Table of refractive index at 589 nm, mean nearest-neighbour distance and lattice parameter c for crystals of space group I-42m

The table lists refractive index at 589 nm, mean nearest-neighbour distance and lattice parameter c for 9 crystals of space group I-42m, calculated with PBEsol in GPAW.

```
crystal     refractive index at 589 nm  mean nearest-neighbour distance (Å)  c (Å)
Zr3HfO8                           2.38                                2.066  10.32
Cu2HgGeS4                         3.02                                2.306  10.48
GaInCu2S4                         2.96                                2.310  10.74
CdCu2GeSe4                        2.98                                2.423  11.05
ZnCu2GeSe4                        3.05                                2.391  11.11
Cu2ZnSnSe4                        3.10                                2.422  11.33
Cu2HgSnSe4                        2.92                                2.455  11.43
CdCu2SiTe4                        3.58                                2.577  11.77
Cu2HgGeTe4                        3.30                                2.587  11.90
```

At 3.58, the refractive index at 589 nm of CdCu2SiTe4 is the highest refractive index at 589 nm in the table. At 2.38, that of Zr3HfO8 is the lowest refractive index at 589 nm. In most cases a crystal with a larger lattice parameter c also has a higher refractive index at 589 nm. Compared with Cu2HgGeS4, Cu2HgSnSe4 has the larger lattice parameter c (11.43 Å against 10.48 Å), yet its refractive index at 589 nm of 2.92 is lower than the 3.02 of Cu2HgGeS4.